## Results for maximum atomic spin moment and gap between filled and empty levels of point defects in crystals that contain nitrogen

The following table gives the calculated maximum atomic spin moment and gap between filled and empty levels of 6 point defects in crystals that contain nitrogen. The calculations were carried out with r2SCAN in GPAW 26.7.0.

| crystal | crystal structure | defect | max. spin moment of an atom (μB) | gap between filled and empty levels (eV) |
|---|---|---|---|---|
| Mg2SiGeN4 | I-4 | Mg vacancy (site 2 of 2), cell of 39 atoms | 0.2 | 0.0 |
| AlN | wurtzite | Ge-doped, cell of 36 atoms | 0.2 | 0.2 |
| Si3Ge3N8 | P-6 | C-doped, cell of 28 atoms | 0.3 | 1.3 |
| SrMg2N2 | P4mm | 25% Cu | 0.4 | 0.3 |
| Ge3Sn3N8 | R-3m | Al-doped, cell of 28 atoms | 0.1 | 0.0 |
| GeSnN2 | Ima2 | Al-doped, cell of 32 atoms | 0.2 | 0.2 |

As a rule, though not without exceptions, the crystals with the larger gaps between filled and empty levels are also those with the larger maximum atomic spin moments. Comparison of C-doped Si3Ge3N8 with SrMg2N2 with 25% Cu shows a departure from this pattern. The gap between filled and empty levels of C-doped Si3Ge3N8 is larger (1.3 eV compared with 0.3 eV), whereas its maximum atomic spin moment is smaller (0.3 μB compared with 0.4 μB).